# Table of minimum direct gap, electron affinity and ionisation energy for films that contain oxygen

Below are minimum direct gap, electron affinity and ionisation energy of 10 films that contain oxygen. We calculated them with SIESTA 5.4.2 at the LDA+U level. Structure relaxation was done separately, with PBEsol.

| crystal | crystal structure | film | minimum direct gap (eV) | electron affinity (eV) | ionisation energy (eV) |
|---|---|---|---|---|---|
| YVO4(110) | I4_1/amd | 7.5 Å | 2.83 | 4.748 | 7.578 |
| TiGeO4(010) | Cmmm | 9.6 Å | 1.01 | 6.567 | 7.579 |
| MgV2O6(110) | C2/m | 9.8 Å | 2.62 | 4.929 | 7.512 |
| Sr2HfTiO6(100) | I4/m | 8.4 Å | 3.26 | 2.930 | 6.185 |
| TiO2(10-11) | P3_121 | 3.9 Å | 3.03 | 4.517 | 7.549 |
| HfTiO4(001) | P2_1 | 10.2 Å | 2.90 | 1.474 | 4.376 |
| MgTi2O5(001) | Cmcm | 15.0 Å | 3.00 | 3.617 | 6.205 |
| MgTiO3(11-20) | R-3 | 5.1 Å | 3.47 | 3.486 | 6.937 |
| TaVO5(010) | P2_1/m | 3.7 Å | 1.94 | 5.013 | 6.936 |
| ZrTiO4(100) | I-4m2 | 7.8 Å | 3.45 | 3.741 | 6.902 |

In this table, the electron affinity tends to drop as the minimum direct gap rises. ZrTiO4(100) and HfTiO4(001) go against this tendency. ZrTiO4(100) has the larger minimum direct gap (3.45 eV against 2.90 eV), but its electron affinity is larger (3.741 eV against 1.474 eV). The minimum direct gap ranges from 1.01 eV for TiGeO4(010) to 3.47 eV for MgTiO3(11-20).